For 13 crystals of space group P3m1 that contain carbon, we collect here the lattice parameter a, formation energy and density as obtained from r2SCAN calculations carried out in the unnamed plane-wave code. The mean atomic mass is not a result of the calculations but follows directly from the chemical formula.

```
crystal	a (Å)	mean atomic mass (u)	formation energy (eV/atom)	density (g/cm³)
Si5C3	3.1957	22.06	0.09	2.99
SiC	3.0781	20.05	-0.36	3.22
TiSi5C6	3.1095	21.70	-0.31	3.34
NbSi3C4	3.1472	28.15	-0.11	4.12
ZrSiSnC	3.3576	62.51	0.54	5.41
TiNb2GeC4	3.3862	44.29	-0.01	5.50
Zr3Ta3Al2C4	3.2255	76.54	-0.78	8.75
Zr3Ta2MoC6	3.2274	66.97	-0.79	9.37
HfTiWC3	3.1402	74.37	-0.72	11.31
HfTaNbC3	3.2021	81.40	-0.88	11.67
TaNb2WC2	3.1107	95.77	-0.52	11.71
TiTa3C2	3.0948	102.46	-0.73	12.49
NbW2CN2	2.9151	83.44	-0.53	13.17
```

Of all entries, TiNb2GeC4 shows the largest lattice parameter a and NbW2CN2 the smallest. There is no evident connection here between the density and the lattice parameter a.